# Calculated basal-plane product of resistivity and mean free path, Drude plasma energy and lattice parameter a of crystals of space group P4/mmm

The table below lists the basal-plane product of resistivity and mean free path, Drude plasma energy and lattice parameter a of 9 crystals of space group P4/mmm, calculated with PBEsol in the unnamed code.

```
crystal	basal-plane product of resistivity and mean free path (×10⁻¹⁶ Ω m²)	Drude plasma energy (eV)	a (Å)
AuPd	8.37	6.7	3.1765
Al3Cu2Rh	10.75	5.8	3.0087
Al3RhIr2	20.19	4.2	2.9837
Al3RhRu2	7.25	6.3	2.9704
Al3Ni2Rh	10.04	5.8	2.9004
TaAu	6.02	6.9	2.8682
TaIr	6.08	7.7	2.8525
TaRh	6.22	7.5	2.8376
TaPt	8.05	6.6	2.7901
```

The basal-plane product of resistivity and mean free path ranges from 6.02 ×10⁻¹⁶ Ω m² for TaAu to 20.19 ×10⁻¹⁶ Ω m² for Al3RhIr2. Crystals with a higher Drude plasma energy tend to have a smaller basal-plane product of resistivity and mean free path, although the relation is not strict. Compared with Al3RhRu2, AuPd has the higher Drude plasma energy (6.7 eV against 6.3 eV) and nevertheless the larger basal-plane product of resistivity and mean free path (8.37 ×10⁻¹⁶ Ω m² against 7.25 ×10⁻¹⁶ Ω m²), contrary to the tendency. The mean basal-plane product of resistivity and mean free path is 12.06 ×10⁻¹⁶ Ω m² for the 4 crystals that contain aluminium and 6.95 ×10⁻¹⁶ Ω m² for those that do not.